# Table of mean nearest-neighbour distance and formation energy for crystals of three elements

Calculated here with vdW-DF-cx in SIESTA: mean nearest-neighbour distance and formation energy of 10 crystals of three elements, one row per crystal. The mean atomic mass follows from the formula alone and is not an output of the runs.

\begin{tabular}{lrrr}
\hline
crystal & mean nearest-neighbour distance (Å) & mean atomic mass (u) & formation energy (eV/atom) \\
\hline
TaNbW2 (Pmmm) & 2.78 & 160.4 & -0.066 \\
GeSb4Te7 (P-3m1) & 3.03 & 121.1 & -0.140 \\
Ta2VMn (P2/m) & 2.61 & 116.9 & 0.026 \\
Cd4TeSe3 (P-43m) & 2.67 & 101.8 & -0.432 \\
Ni3Ag3Sn2 (Amm2) & 2.67 & 92.1 & 0.102 \\
TlMo6S8 (R-3) & 2.44 & 69.1 & -0.834 \\
Nb2Al3Ni (P6\_3/mmc) & 2.56 & 54.2 & -0.492 \\
NbWO5 (I4mm) & 1.87 & 51.0 & -2.344 \\
TiVSi2 (Immm) & 2.52 & 38.7 & -0.472 \\
YAl3N4 (Cmmm) & 2.10 & 28.2 & -1.509 \\
\hline
\end{tabular}

At the top of the range sits Ni3Ag3Sn2, with a formation energy of 0.102 eV/atom. NbWO5 is at the bottom with -2.344 eV/atom. Set side by side, formation energy and mean nearest-neighbour distance mostly move in the same direction, a higher formation energy going with a larger mean nearest-neighbour distance. Not every pair follows the tendency. The formation energy of Ni3Ag3Sn2 is higher than that of GeSb4Te7 (0.102 eV/atom versus -0.140 eV/atom), while its mean nearest-neighbour distance of 2.67 Å is smaller than the 3.03 Å of GeSb4Te7.